Listed below are 8 crystals of space group Fm-3m that contain selenium. For each, the lattice parameter a and density were calculated with r2SCAN, using GPAW.

<table>
<tr><th>crystal</th><th>a (Å)</th><th>density (g/cm³)</th></tr>
<tr><td>Rb2SeCl6</td><td>10.0463</td><td>3.03</td></tr>
<tr><td>Ba2ZnWSe6</td><td>10.1727</td><td>6.30</td></tr>
<tr><td>La2TiAlSe6</td><td>9.8744</td><td>5.70</td></tr>
<tr><td>La2ScAlSe6</td><td>10.0064</td><td>5.46</td></tr>
<tr><td>La2MnAlSe6</td><td>9.8544</td><td>5.79</td></tr>
<tr><td>La2AlFeSe6</td><td>9.8596</td><td>5.78</td></tr>
<tr><td>Ba2MgWSe6</td><td>10.2445</td><td>5.91</td></tr>
<tr><td>Ba2ScNbSe6</td><td>10.3572</td><td>5.30</td></tr>
</table>

The lattice parameter a ranges from 9.8544 Å for La2MnAlSe6 to 10.3572 Å for Ba2ScNbSe6. Knowing the lattice parameter a of a crystal here gives no clear hint about its density.